The density, band gap and linear thermal expansion coefficient at 300 K of crystals of space group P4/mmm

Using Quantum ESPRESSO at the LDA level, we have calculated the density, band gap and linear thermal expansion coefficient at 300 K of 6 crystals of space group P4/mmm, and the table below sets them side by side.

```
crystal,density (g/cm³),band gap (eV),linear thermal expansion at 300 K (×10⁻⁶/K)
SrCaS2,3.4,2.1,13
SrCaO2,4.5,3.1,13
Ca2SeS,3.5,1.8,13
Ba2TeSe,5.3,1.4,14
MgCdO2,6.3,0.4,15
NaAgCl2,4.3,1.0,27
```

On the whole, crystals with a larger linear thermal expansion coefficient at 300 K tend to have a smaller band gap, although the trend is not without exceptions. NaAgCl2 is one case that doesn't fit. Its linear thermal expansion coefficient at 300 K of 27 ×10⁻⁶/K is larger than the 15 ×10⁻⁶/K of MgCdO2. Its band gap of 1.0 eV is larger than the 0.4 eV of MgCdO2. Splitting the table into the 3 crystals that contain calcium and those that do not, we find mean values of the linear thermal expansion coefficient at 300 K of 13 ×10⁻⁶/K and 19 ×10⁻⁶/K respectively.